### Computed density and mean nearest-neighbour distance for crystals of space group C2

Runs in SevenNet with SevenNet-l3i5 gave the density and mean nearest-neighbour distance of the 9 crystals of space group C2 listed in the table. Unlike the other columns, the mean atomic mass followed directly from the formula.

| crystal | mean atomic mass (u) | density (g/cm³) | mean nearest-neighbour distance (Å) |
|---|---|---|---|
| Li4GeCO6 | 17.37 | 2.79 | 1.66 |
| Hf2GeO6 | 58.40 | 4.63 | 1.84 |
| Zn2CdO3 | 48.53 | 5.84 | 2.04 |
| Li4YTaO6 | 32.80 | 5.16 | 2.06 |
| Ga3In2P5 | 59.37 | 4.30 | 2.43 |
| Ga3In2As5 | 81.34 | 5.19 | 2.53 |
| TiTaSi3Ge | 64.28 | 7.17 | 2.58 |
| Cu2HgSnTe4 | 119.60 | 6.37 | 2.66 |
| Ga3In2Sb5 | 104.76 | 5.39 | 2.72 |

Crystals with a larger mean nearest-neighbour distance mostly had a higher density as well. Ga3In2P5 and Zn2CdO3 were one exception. Although Ga3In2P5 had the larger mean nearest-neighbour distance (2.43 Å, against 2.04 Å for Zn2CdO3), its density of 4.30 g/cm³ was lower than the 5.84 g/cm³ of Zn2CdO3. Mean density: 4.61 g/cm³ for the 4 crystals that contain oxygen, 5.68 g/cm³ for the others.